For 6 crystals of space group I2_12_12_1 that contain phosphorus, we worked out the band gaps. The method was PBE, and the program was GPAW. The table shows the values. The structures used here come from an earlier relaxation with PBEsol. The mean atomic mass is not a calculated result. It follows from the formula.

```
crystal  mean atomic mass (u)  band gap (eV)
ZnSnSbP                  84.2            0.0
ZnSnBiP                 106.0            0.0
InCuPI                   84.1            0.2
GaInSbP                  84.3            0.4
ZnSnAsP                  72.5            0.4
AlGaAsP                  50.7            1.3
```

- We split the table into two groups. The 3 crystals that contain zinc have a mean band gap of 0.1 eV. The others average 0.6 eV.
- The band gap and the mean atomic mass tend to move in opposite directions. A crystal with a larger band gap usually has a lower mean atomic mass.
- Compare GaInSbP with InCuPI. The band gap is larger for GaInSbP (0.4 eV) than for InCuPI (0.2 eV). But the mean atomic mass of GaInSbP (84.3 u) is higher than that of InCuPI (84.1 u).

Measured band gaps are usually larger than those calculated with PBE.